### Crystals that contain germanium: minimum optical phonon frequency and bulk modulus

This table brings together 11 crystals that contain germanium and their minimum optical phonon frequency and bulk modulus. The numbers come from Tersoff calculations run in LAMMPS.

| crystal | structure | min. optical phonon at Γ (cm⁻¹) | bulk modulus (GPa) |
|---|---|---|---|
| Si3Ge | P-4m2 | 209 | 91.9 |
| Si7Ge | P-43m | 203 | 94.8 |
| Si9Ge | I-4 | 191 | 95.4 |
| SiGe | Pmma | 180 | 86.3 |
| SiGe3 | P-4m2 | 169 | 80.9 |
| Si11Ge | Cm | 133 | 95.8 |
| Si13Ge | Cm | 123 | 96.1 |
| SiGe11 | Cm | 109 | 77.5 |
| Si9Ge5 | Cm | 103 | 89.4 |
| Si7Ge3 | Imm2 | 102 | 90.7 |
| Si11Ge | Pmm2 | 97 | 95.8 |

The minimum optical phonon frequency ranges from 97 cm⁻¹ for Si11Ge (Pmm2) up to 209 cm⁻¹ for Si3Ge. For these crystals, the minimum optical phonon frequency and the bulk modulus appear to vary independently of each other.